For 7 crystals that contain bismuth, the band gaps were calculated in ABINIT with G0W0@PBE. The results are tabulated here. Geometries come from an earlier relaxation with PBE. The column of mean atomic mass comes from the chemical formula alone.

| crystal | structure | mean atomic mass (u) | band gap (eV) |
|---|---|---|---|
| ScBiO3 | P3m1 | 60.39 | 1.73 |
| CaMg2Bi2 | P-3m1 | 101.33 | 0.96 |
| SrMg2Bi2 | P-3m1 | 110.84 | 0.97 |
| BaMg2Bi2 | P-3m1 | 120.78 | 0.99 |
| Rb2Mg2BiSb | P4mm | 91.71 | 0.97 |
| K2Mg2BiSb | P4mm | 76.26 | 1.12 |
| BiF3 | Fm-3m | 66.49 | 5.57 |

CaMg2Bi2 sits at the bottom in band gap with 0.96 eV. BiF3 sits at the top with 5.57 eV. In most cases, the mean atomic mass is lower where the band gap is larger.

BaMg2Bi2 runs against this: its band gap is larger than that of CaMg2Bi2 (0.99 eV against 0.96 eV), yet its mean atomic mass is higher (120.78 u against 101.33 u). CaMg2Bi2 0.96 eV, SrMg2Bi2 0.97 eV, BaMg2Bi2 0.99 eV: one element replaced down the group, the band gap up at each step.